**Computed formation energy and density for a set of crystals of two elements**

The following table gives 21 crystals of two elements together with their formation energy and density, as obtained from rVV10 calculations run in the unnamed code. Unlike the other columns, the mean atomic mass needs no calculation of this kind, since it is fixed by the formula.

```
crystal	structure	formation energy (eV/atom)	density (g/cm³)	mean atomic mass (u)
SnC	P3m1	1.1920	6.207	65
MoTe2	R3m	-0.1767	7.291	117
ZrTe2	Pa-3	-0.5776	6.135	115
CS2	Pbcn	0.1347	1.663	25
GeSe	wurtzite	-0.1412	4.229	76
Si2C3	R-3m	0.4990	2.993	18
Se2C	Pbcn	0.6741	3.293	57
AlN	zinc blende	-1.5082	3.172	20
TeSe5	C2	-0.0026	5.127	87
ReTe2	P6_3/mmc	0.2647	8.948	147
HgS	P3_221	-0.2139	7.706	116
Te2C	Pbcn	1.0899	4.393	89
CO2	Pnma	-1.4358	1.735	15
MgSe	rock salt	-1.2428	4.054	52
MoSe2	CdI2 type	-0.3720	6.623	85
VTe2	CdI2 type	-0.2407	6.374	102
TaS2	P6_3/mmc	-1.1542	6.731	82
Bi8Se9	R-3m	-0.3370	7.561	140
BN	Fmm2	-1.3223	2.247	12
PbP	C2/m	0.1041	7.090	119
AuO2	Cmcm	0.0831	9.235	76
```

The density is highest for AuO2 (9.235 g/cm³) and lowest for CS2 (1.663 g/cm³). If you sort the table by mean atomic mass, you will find that a higher mean atomic mass generally means a higher density. ZrTe2 and AuO2 are an example that does not fit. Although the mean atomic mass of ZrTe2 is higher (115 u, versus 76 u for AuO2), its density is lower (6.135 g/cm³, versus 9.235 g/cm³). ZrTe2 has the heavier atoms, yet it is less dense than AuO2. The reason lies in the volume: an atom in ZrTe2 takes up 31.256 Å³, one in AuO2 only 13.723 Å³. Since density is mean atomic mass over volume per atom, this difference in volume decides the comparison. Taking the mean density of the 6 crystals that contain carbon gives 3.381 g/cm³, and the same mean for all the others gives 6.168 g/cm³.